# Calculated formation energy and lattice parameter c for crystals of space group Pmm2 that contain molybdenum

The numbers below are calculated, not measured: formation energy and lattice parameter c for 8 crystals of space group Pmm2 that contain molybdenum, obtained with PBE in Quantum ESPRESSO.

```
crystal     formation energy (eV/atom)   c (Å)
AgPtMo2                          0.113  5.0552
NiAgMo2                          0.336  5.0006
TaMoCN                          −0.586  5.0802
TaMoN2                          −0.751  5.0460
VMo3P4                          −0.726  5.5716
ZrTiMo2Si4                      −0.342  5.2649
HfMoN2                          −1.004  5.1327
Ti3Mo5N8                        −0.893  4.9525
```

The lattice parameter c ranges from 4.9525 Å for Ti3Mo5N8 up to 5.5716 Å for VMo3P4. There is no clear trend linking formation energy and lattice parameter c among the entries here. The 4 crystals that contain nitrogen have a mean lattice parameter c of 5.0528 Å, and the rest have a mean of 5.2231 Å.